**Computed band gaps of selected crystals that contain titanium**

The following values of the band gaps refer to 12 crystals that contain titanium and were obtained from LAK calculations performed with VASP. The structural parameters on which these values rest were obtained in an earlier relaxation with PBEsol. The column giving the mean atomic mass follows from the formula and therefore carries no computational uncertainty.

| crystal | structure | mean atomic mass (u) | band gap (eV) |
|---|---|---|---|
| Ba2TiSnO6 | Fm-3m | 53.72 | 3.57 |
| La2Ti2O7 | Fd-3m | 44.14 | 3.54 |
| HfTiO4 | Pmmn | 48.39 | 2.85 |
| BaSrTi2O6 | Cm | 41.67 | 2.69 |
| Mg2HfTiO6 | P4/mmm | 37.10 | 1.93 |
| Ti2AlAuO6 | Pmm2 | 41.57 | 1.57 |
| TiCdP2 | R3m | 55.56 | 0.41 |
| TiWO4 | P2_1/c | 49.28 | 0.00 |
| Hf2TiN2 | P2/m | 86.57 | 0.00 |
| TiCuPtW | P4mm | 122.58 | 0.00 |
| TiWO4 | Pc | 49.28 | 0.00 |
| Ti4NbCrN6 | P-3m1 | 35.03 | 0.00 |

- The band gap does not appear to follow the mean atomic mass in any systematic way for the crystals listed here.
- Of the crystals listed, 8 contain oxygen. Their band gap averages 2.02 eV, while the remaining crystals average 0.10 eV.
- A similar mean atomic mass does not imply a similar band gap: HfTiO4 and TiWO4 (P2_1/c), at 48.39 u and 49.28 u, have band gap values of 2.85 eV and 0.00 eV.